# Volume per atom and density of crystals of space group P4/mmm that contain ruthenium

This table holds volume per atom and density for 16 crystals of space group P4/mmm that contain ruthenium, all calculated in VASP at the PBEsol level.

```
crystal,volume per atom (Å³),density (g/cm³)
La3Al2RuO9,11.197,7.1
Sr2ZrRuO6,12.930,6.0
Sr2TiRuO6,11.814,5.9
Al7Cu2Ru5,13.111,7.4
Sr2HfRuO6,12.854,7.1
Al4Co4NiRu,11.552,7.2
Ba2TiRuO6,12.593,6.9
Ta3Nb2Ru5,15.522,13.2
Al4RhRu3,13.150,8.1
Ba3ZrRu2O9,13.307,7.1
TaAlRu2,14.376,11.8
Sr2TaRuO6,12.576,7.3
TaRu,15.493,15.1
Nb4Co4NiRu,13.522,9.4
CuRu,12.583,10.9
Ti2Ta5Ru7,15.101,13.4
```

Density is highest for TaRu, at 15.1 g/cm³, and lowest for Sr2TiRuO6, at 5.9 g/cm³. In most pairs of crystals, the one with the higher density also has the larger volume per atom. CuRu and Ba3ZrRu2O9 go against this tendency. CuRu has the higher density (10.9 g/cm³ against 7.1 g/cm³), yet its volume per atom is smaller: 12.583 Å³ against 13.307 Å³. Al4Co4NiRu is also an exception: it has the higher density (7.2 g/cm³ against 6.0 g/cm³ for Sr2ZrRuO6), yet its volume per atom is smaller, at 11.552 Å³ against 12.930 Å³. To get density in g/cm³, divide the mean atomic mass in u by the volume per atom in Å³ and multiply by 1.6605. Mean density: 12.2 g/cm³ for the 5 crystals that contain tantalum, 7.6 g/cm³ for the rest. Density climbs steadily along the series Sr2TiRuO6 5.9 g/cm³, Sr2ZrRuO6 6.0 g/cm³, Sr2HfRuO6 7.1 g/cm³. Not all of these crystals are known to be makeable. Some are purely hypothetical, and these calculations cannot tell which can be made.